Using CP2K 2026.2 with PBE, we calculated the densities of states near the Fermi level of 8 crystals of space group Amm2, and the results are collected in the table. All crystal structures had been relaxed with PBEsol before these calculations. The mean atomic mass needs no calculation beyond the formula itself.

```
crystal        mean atomic mass (u)  DOS within 0.2 eV of the Fermi level (states/eV per atom)
Ca2Mg2ScHfGe4                    64                                                      0.351
Fe3Pt2Re3                       140                                                      0.874
NiPt5SiGe3                      128                                                      0.409
TiCo4Ir2W                       106                                                      0.756
Zr3Hf3Al2N2                      89                                                      0.517
La2PtSi6                         71                                                      0.338
Ag5AuSn2                        122                                                      0.264
CuAg3Au2Sn2                     127                                                      0.265
```

At 0.874 states/eV per atom, the density of states near the Fermi level of Fe3Pt2Re3 is the highest listed. Ag5AuSn2 sits at the other end with 0.264 states/eV per atom. No clear relation between mean atomic mass and density of states near the Fermi level appears in this table.